### The density and mean nearest-neighbour distance of crystals that contain indium

The table below lists the density and mean nearest-neighbour distance of 11 crystals that contain indium. All values were calculated with PBEsol in the unnamed plane-wave code.

| crystal | structure | density (g/cm³) | mean nearest-neighbour distance (Å) |
|---|---|---|---|
| InAg2Sb | P-6m2 | 8.387 | 2.8075 |
| In2Pd | P4/mmm | 8.955 | 2.8040 |
| In2TeS | Ima2 | 5.832 | 2.7957 |
| AlInCoNi | I4/mmm | 8.128 | 2.5738 |
| AlGa2InAs4 | P3m1 | 5.021 | 2.4743 |
| Al2In2As3P | Amm2 | 4.542 | 2.4709 |
| AlGaInAsP2 | Cm | 4.251 | 2.4087 |
| AlGa2In2P5 | I-4m2 | 4.127 | 2.4051 |
| Ti2InB | P6_3/mmc | 5.816 | 2.3968 |
| InAlN2 | P-6m2 | 5.605 | 2.0526 |
| Al2InN3 | Cmc2_1 | 4.870 | 1.9243 |

There is a tendency here: a larger mean nearest-neighbour distance usually goes along with a higher density. Al2In2As3P and Ti2InB go against this. With 2.4709 Å, Al2In2As3P has the larger mean nearest-neighbour distance (for Ti2InB it is 2.3968 Å), but the density of Al2In2As3P, 4.542 g/cm³, is lower than that of Ti2InB, 5.816 g/cm³. We find the same kind of exception for AlGaInAsP2 and InAlN2. With 2.4087 Å, AlGaInAsP2 has the larger mean nearest-neighbour distance, while InAlN2 has 2.0526 Å. The density of AlGaInAsP2, however, is lower: 4.251 g/cm³ against 5.605 g/cm³ for InAlN2.